Distance to the site's neighbours, change in volume per atom and density of states near the Fermi level for tungsten-doped crystals that contain silicon

For 6 tungsten-doped crystals that contain silicon, the table lists distance to the site's neighbours, change in volume per atom and density of states near the Fermi level as calculated at the PBE level in the unnamed code.

| crystal | crystal structure | defect | mean distance to neighbours (Å) | change in volume (%) | DOS within 0.4 eV of the Fermi level (states/eV per atom) |
|---|---|---|---|---|---|
| Ti3TaSi4 | Pmmm | W-doped, cell of 32 atoms | 2.7691 | −0.428 | 0.61 |
| V5Si3 | P6_3/mcm | W-doped, cell of 32 atoms | 2.5292 | 0.977 | 0.96 |
| HfTiSi4 | F222 | W-doped, cell of 36 atoms | 2.6972 | −1.690 | 0.31 |
| Zr2HfTiSi4 | Pm | W-doped, cell of 32 atoms | 2.6627 | −1.648 | 0.38 |
| TiSi | Cmmm | W-doped, cell of 32 atoms | 2.7520 | −0.011 | 0.63 |
| TiVSi4 | Amm2 | W-doped, cell of 36 atoms | 2.6549 | 0.718 | 0.52 |

I see a general tendency for density of states near the Fermi level and change in volume per atom to increase together. W-doped Ti3TaSi4 and W-doped TiVSi4 go against this: W-doped Ti3TaSi4 has the higher density of states near the Fermi level of the two (0.61 states/eV per atom against 0.52 states/eV per atom), yet its change in volume per atom is smaller (−0.428 % against 0.718 %). W-doped V5Si3 has the highest density of states near the Fermi level in the table, at 0.96 states/eV per atom, and W-doped HfTiSi4 the lowest, at 0.31 states/eV per atom.